## Electron affinity, ionisation energy and band gap of films that contain oxygen

The table covers 6 films that contain oxygen. Each row gives the electron affinity, ionisation energy and band gap as calculated with vdW-DF-C09 in SIESTA. Before these calculations, the structures had been relaxed with HSE06.

| crystal | crystal structure | film | electron affinity (eV) | ionisation energy (eV) | band gap (eV) |
|---|---|---|---|---|---|
| Ca2PtO4(100) | Pbam | 8.6 Å | 3.46 | 3.910 | 0.4 |
| Ba4P2O(110) | Cmce | 9.7 Å | 0.46 | 1.738 | 1.3 |
| TiO2(110) | Pbcn | 10.5 Å | 4.50 | 7.159 | 2.7 |
| La2MgHfO6(11-20) | R-3 | 11.4 Å | 1.84 | 5.748 | 3.9 |
| ZnGeO3(100) | Pnma | 10.1 Å | 4.84 | 6.473 | 1.6 |
| CaWO4(101) | I4_1/a | 9.5 Å | 1.52 | 5.940 | 4.4 |

There is a tendency for the ionisation energy to be higher where the electron affinity is larger. The trend breaks for Ca2PtO4(100) and CaWO4(101). Although Ca2PtO4(100) has the larger electron affinity of the two (3.46 eV and 1.52 eV), its ionisation energy is lower, at 3.910 eV against 5.940 eV. Ba4P2O(110) sits at the low end with an ionisation energy of 1.738 eV, and TiO2(110) at the high end with 7.159 eV.